For 8 crystals of space group P4/mmm that contain nitrogen, the table reports the lattice parameter a, density and band gap as calculated with PW91 in GPAW. The mean atomic mass does not come from the calculations. It follows from the formula.

```
crystal   a (Å)  density (g/cm³)  band gap (eV)  mean atomic mass (u)
GaAlN2   2.9612              5.6            0.9                    31
ScAlN2   3.0558              4.1            0.8                    25
ScGaN2   3.1144              5.5            0.0                    36
InAlN2   3.1429              6.4            1.1                    42
GaInN2   3.1964              7.7            0.0                    53
ScInN2   3.2446              6.4            0.4                    47
YAlN2    3.2611              4.9            0.4                    36
Y2PN     3.7614              4.9            0.0                    56
```

The lattice parameter a and the mean atomic mass mostly rise together: a larger lattice parameter a usually comes with a higher mean atomic mass. Compared with GaInN2, YAlN2 has a larger lattice parameter a (3.2611 Å against 3.1964 Å) and still a mean atomic mass that is lower (36 u against 53 u). The 4 crystals that contain aluminium have a mean lattice parameter a of 3.1052 Å, the others a mean of 3.3292 Å. The table places Y2PN at the top in lattice parameter a with 3.7614 Å and GaAlN2 at the bottom with 2.9612 Å. In the series ScAlN2 3.0558 Å, ScGaN2 3.1144 Å, ScInN2 3.2446 Å, one element moves down its group of the periodic table, and the lattice parameter a rises at each step.